The following table contains density of states near the Fermi level and work function for 13 films with (110) faces. The values were calculated with CP2K at the PBEsol level. The geometries used here had been relaxed with r2SCAN.

```
crystal           crystal structure    film  DOS within 0.2 eV of the Fermi level (states/eV per atom)  work function (eV)
SrHf5(110)                     P2/m  11.1 Å                                                      1.342               2.870
Ti4Al5Ag(110)                P4/mmm   6.0 Å                                                      1.071               4.267
TiAlCu2(110)                Heusler   8.4 Å                                                      0.633               4.612
Zr5Te4(110)                    I4/m  15.2 Å                                                      0.592               3.756
Al5Co2NiIr2(110)               P2/m  10.6 Å                                                      0.545               4.561
HfRu(110)                 CsCl type  13.6 Å                                                      0.540               4.400
TiTaSi2Ge2(110)                F222   6.3 Å                                                      0.529               4.772
Al3NiCuPt(110)                 P4mm   4.2 Å                                                      0.509               4.851
MgGaNi2(110)                Heusler   8.3 Å                                                      0.498               4.385
Al2NiRh(110)                 P4/mmm   6.2 Å                                                      0.482               4.927
Al3NiPtRh(110)                 P4mm   6.2 Å                                                      0.481               5.036
TaC(110)                zinc blende  13.6 Å                                                      0.360               4.165
MgTaN2(110)                  P4/mmm   4.4 Å                                                      0.273               2.561
```

No systematic connection is found between the density of states near the Fermi level and the work function of the crystals listed. Among the crystals listed, SrHf5(110) has the highest density of states near the Fermi level, at 1.342 states/eV per atom, and MgTaN2(110) the lowest, at 0.273 states/eV per atom. Averaged over the 3 crystals that contain tantalum, the density of states near the Fermi level is 0.387 states/eV per atom. For the other crystals the average is 0.669 states/eV per atom.